**Table of layer spacing, mean nearest-neighbour distance, band gap and ionisation energy for sheets that contain bromine**

Here we give the layer spacing, mean nearest-neighbour distance, band gap and ionisation energy of 6 sheets that contain bromine. The values come from r2SCAN+D3(BJ) calculations in the unnamed code.

\begin{tabular}{lrrrrr}
\hline
crystal & form & layer spacing (Å) & mean nearest-neighbour distance (Å) & band gap (eV) & ionisation energy (eV) \\
\hline
NbBr2O & 2 layers & 6.759 & 2.22 & 1.12 & 5.948 \\
CdBr2 & turned 180°, Br over a deeper Br & 6.324 & 2.78 & 3.75 & 7.585 \\
AuBr & 5 layers & 6.223 & 2.47 & 1.93 & 5.500 \\
IrBr3 & 2 layers & 6.043 & 2.49 & 1.97 & 5.963 \\
Nb2SeS3Br4 & 2 layers & 6.497 & 2.43 & 1.55 & 5.771 \\
BiBrO & 2 layers & 8.268 & 2.61 & 2.67 & 7.440 \\
\hline
\end{tabular}

Of all crystals here, CdBr2 has the largest band gap. Its value is 3.75 eV. The smallest band gap belongs to NbBr2O, with 1.12 eV. Rank the crystals by band gap, then by mean nearest-neighbour distance. The two rankings agree completely.